The table below lists the calculated maximum shift of a host atom and defect formation energy of 10 point defects in crystals that contain cobalt, obtained with PET-OMat-S in UPET.

| crystal | crystal structure | defect | max. shift of a host atom (Å) | defect formation energy (eV) |
|---|---|---|---|---|
| Al6CoIr5 | Cmmm | Al-on-Ir antisite (site 3 of 3), cell of 36 atoms | 0.062 | 2.464 |
| YCo2Ge2 | I4/mmm | Co-on-Ge antisite, cell of 25 atoms | 0.105 | 1.653 |
| LiCo2 | P6_3/mmc | Co vacancy (site 1 of 2), cell of 35 atoms | 0.070 | 1.496 |
| CoRu2Sn | Heusler | Ru-on-Sn antisite, cell of 32 atoms | 0.309 | 1.425 |
| CoSi2 | R-3m | Si-on-Co antisite, −2.25% biaxial strain in the (111) plane, cell of 24 atoms | 0.154 | 1.301 |
| TaCo3Ni3Mo | Amm2 | Co-on-Mo antisite, cell of 32 atoms | 0.027 | 0.765 |
| FeCo2Pt | Pmmm | Fe-on-Pt antisite, cell of 32 atoms | 0.050 | 0.375 |
| FeCo3 | P4/mmm | Co-on-Fe antisite, cell of 32 atoms | 0.030 | 0.021 |
| CoRuMo2 | P4/mmm | Ru-on-Co antisite, cell of 32 atoms | 0.038 | 0.004 |
| CoNiCu4 | R-3m | Cu-on-Ni antisite, cell of 24 atoms | 0.025 | −0.200 |

Of all entries, the Ru-on-Sn antisite in CoRu2Sn shows the largest maximum shift of a host atom (0.309 Å), while the Cu-on-Ni antisite in CoNiCu4 shows the smallest (0.025 Å). As a rule, though not without exceptions, a higher defect formation energy goes together with a larger maximum shift of a host atom in this table. The Al-on-Ir antisite in Al6CoIr5 runs against this trend. Its defect formation energy is higher than that of the Ru-on-Sn antisite in CoRu2Sn (2.464 eV against 1.425 eV), yet its maximum shift of a host atom is smaller (0.062 Å against 0.309 Å). Another exception appears with the Co vacancy in LiCo2 and the Si-on-Co antisite in CoSi2: the Co vacancy in LiCo2 has the higher defect formation energy (1.496 eV against 1.301 eV), yet its maximum shift of a host atom is smaller than that of the Si-on-Co antisite in CoSi2 (0.070 Å against 0.154 Å). The defects are neutral, and their energies are for atoms exchanged with the pure elements.